# Density of states near the Fermi level and work function computed for films that contain platinum

Calculations with PW91 in Quantum ESPRESSO give the density of states near the Fermi level and work function of the 6 films that contain platinum shown in the table. The geometries used here come from an earlier relaxation with PBEsol.

\begin{tabular}{lrrrr}
\hline
crystal & crystal structure & film & DOS within 0.2 eV of the Fermi level (states/eV per atom) & work function (eV) \\
\hline
Sc2ZnPt(110) & – & 9 Å, Sc at the surface & 0.772 & 3.66 \\
ScTaZnPt(110) & – & 9 Å, Ta at the surface & 0.819 & 4.32 \\
AlPt(001) & P2\_13 & 9.7 Å & 0.327 & 4.53 \\
Ni2PdPtSi4(010) & – & 12 Å, Pt at the surface & 0.478 & 4.71 \\
PtSi(100) & Pnma & 11.2 Å & 0.279 & 5.01 \\
Ga6Cu5Pt4(110) & – & 10 Å, Pt at the surface & 0.469 & 5.05 \\
\hline
\end{tabular}

As a rule, though not without exception, a crystal with a larger work function has a lower density of states near the Fermi level. The trend does not hold for every pair. ScTaZnPt(110) has the larger work function (4.32 eV against 3.66 eV), yet its density of states near the Fermi level is higher than that of Sc2ZnPt(110) (0.819 states/eV per atom against 0.772 states/eV per atom). The largest work function in the table belongs to Ga6Cu5Pt4(110), with 5.05 eV. The smallest belongs to Sc2ZnPt(110), with 3.66 eV.